### Mean nearest-neighbour distance and maximum atomic spin moment of crystals that contain vanadium

We calculated the mean nearest-neighbour distance and maximum atomic spin moment of 8 crystals that contain vanadium with PBE. The calculations used VASP. The table gives the results. The mean atomic mass comes from the chemical formula, not from the calculations.

```
crystal   structure  mean nearest-neighbour distance (Å)  mean atomic mass (u)  max. spin moment of an atom (μB)
VMnO3           R-3                               1.9198                    31                              4.10
Ta3VO8         Cmmm                               2.0162                    60                              2.23
HfTiV2O8       Cmm2                               1.8969                    38                              1.19
HfV2O6        P-3m1                               2.0420                    42                              1.12
Ba2VSnO6     P4/mmm                               2.1730                    54                              0.98
Ti3V5C4        P3m1                               2.1804                    37                              0.73
HfV2IrO8       C2/m                               1.9417                    50                              0.60
SrV2         P4_332                               2.6191                    63                              0.40
```

A trend links the two properties. When the maximum atomic spin moment is larger, the mean nearest-neighbour distance is usually smaller. An exception is HfV2O6. Its maximum atomic spin moment of 1.12 μB is larger than the 0.60 μB of HfV2IrO8. Its mean nearest-neighbour distance of 2.0420 Å is larger than the 1.9417 Å of HfV2IrO8. The mean nearest-neighbour distance is largest for SrV2, at 2.6191 Å, and smallest for HfTiV2O8, at 1.8969 Å.